For 15 crystals of two elements, the formation energy, density and volume per atom below were computed with LAK using VASP.

| crystal | formation energy (eV/atom) | density (g/cm³) | volume per atom (Å³) |
|---|---|---|---|
| GeTe (zinc blende) | 0.24 | 4.20 | 39.63 |
| BP (wurtzite) | −0.48 | 2.94 | 11.81 |
| SrTe (rock salt) | −1.91 | 4.58 | 39.06 |
| ThRh (Cmcm) | −1.03 | 11.36 | 24.47 |
| RbI (rock salt) | −1.86 | 3.53 | 49.94 |
| SiGe3 (P3m1) | 0.05 | 4.41 | 23.15 |
| VAl3 (I4/mmm) | −0.36 | 3.75 | 14.62 |
| MoP (NiAs type) | −0.57 | 7.13 | 14.78 |
| TaW3 (Cmmm) | −0.04 | 18.19 | 16.72 |
| PdSb (zinc blende) | −0.09 | 6.61 | 28.64 |
| TiSi (Cmmm) | −0.43 | 4.28 | 14.72 |
| TiPd (CsCl type) | −0.33 | 7.75 | 16.54 |
| SiGe (P-6m2) | 0.05 | 3.77 | 22.15 |
| TiMo (Cmmm) | −0.04 | 7.17 | 16.65 |
| VMo (CsCl type) | −0.11 | 8.16 | 14.94 |

Of all entries, TaW3 has the highest density, at 18.19 g/cm³, while BP has the lowest, at 2.94 g/cm³. Here formation energy and density vary without a clear connection.